# A table of crystals that contain potassium with their band gap, density and volume per atom

This table holds calculated band gap, density and volume per atom for 12 crystals that contain potassium. The method was PBEsol, run in GPAW. Expect PBEsol band gaps to be smaller than measured ones, as a rule.

```
crystal,structure,band gap (eV),density (g/cm³),volume per atom (Å³)
RbKAl2H8,Cmmm,2.1,2.180,11.8
KAgB2H8,P3m1,3.2,1.926,12.7
KAl2TlF8,Cmmm,4.9,4.601,13.5
KAsF6,R-3m,5.0,3.260,14.5
K2CuWF6,Fm-3m,0.3,4.865,15.0
K2InAgF6,Fm-3m,1.4,3.990,17.3
K2Hg7,P-3m1,0.0,9.934,27.5
KLiZnTe2,I-4m2,1.5,4.412,27.6
CsRbK2Se6,Cm,0.7,4.047,31.6
K4BeAsP,R3m,1.0,1.989,32.4
K2TlSbBr6,Fm-3m,0.6,3.772,38.9
K3Li,Fm-3m,0.0,0.937,55.1
```

For the 4 crystals that contain fluorine, the band gap averages 2.9 eV. For all the others it averages 1.1 eV. Here volume per atom and band gap mostly move in opposite directions. A larger volume per atom usually comes with a smaller band gap. KAsF6 and RbKAl2H8 break the pattern. With 14.5 Å³ against 11.8 Å³, KAsF6 has the larger volume per atom. Its band gap of 5.0 eV is larger than the 2.1 eV of RbKAl2H8.